Calculated outward shift of the neighbours and maximum shift of a host atom of zinc vacancies in crystals that contain oxygen

We calculated the outward shift of the neighbours and maximum shift of a host atom of 11 zinc vacancies in crystals that contain oxygen. The method was PBE, and the runs were done in VASP.

```
crystal	crystal structure	defect	mean outward shift of neighbours (Å)	max. shift of a host atom (Å)
MgZn5O6	R3	Zn vacancy (site 2 of 3), cell of 23 atoms	0.273	0.356
Zn4CdO5	R3m	Zn vacancy (site 3 of 4), cell of 29 atoms	0.274	0.343
MgZnO2	P3m1	Zn vacancy (site 3 of 3), cell of 35 atoms	0.321	0.327
HfZn2O4	spinel	Zn vacancy, cell of 27 atoms	0.201	0.295
Mg2Zn3O5	R3m	Zn vacancy (site 1 of 3), cell of 29 atoms	0.245	0.267
ZnBe3O4	Amm2	Zn vacancy, cell of 31 atoms	-0.007	0.222
MgZn2O3	Cmc2_1	Zn vacancy (site 1 of 2), cell of 23 atoms	0.192	0.221
Zn3CdO4	P3m1	Zn vacancy (site 1 of 3), cell of 31 atoms	0.194	0.218
ZnIn2O4	spinel	Zn vacancy, cell of 27 atoms	0.184	0.184
Mg5Zn2O7	C2/m	Zn vacancy, cell of 27 atoms	0.118	0.157
MgZn4O5	R-3m	Zn vacancy (site 1 of 2), cell of 39 atoms	0.118	0.143
```

The Zn vacancy in MgZn5O6 has the largest maximum shift of a host atom here, 0.356 Å. The Zn vacancy in MgZn4O5 has the smallest, 0.143 Å. Now compare the maximum shift of a host atom with the outward shift of the neighbours. Crystals whose maximum shift of a host atom is larger mostly have a larger outward shift of the neighbours too. This is a tendency, not a strict rule. Not every pair follows this. For the Zn vacancy in ZnBe3O4, the maximum shift of a host atom is 0.222 Å, above the 0.184 Å of the Zn vacancy in ZnIn2O4. But the outward shift of the neighbours of the Zn vacancy in ZnBe3O4 is −0.007 Å, which is smaller than the 0.184 Å of the Zn vacancy in ZnIn2O4. Likewise for the Zn vacancy in MgZn5O6 compared with the Zn vacancy in MgZnO2. The larger maximum shift of a host atom belongs to the Zn vacancy in MgZn5O6, with 0.356 Å against 0.327 Å. Its outward shift of the neighbours should then follow the tendency. Instead it is smaller, with 0.273 Å against 0.321 Å for the Zn vacancy in MgZnO2.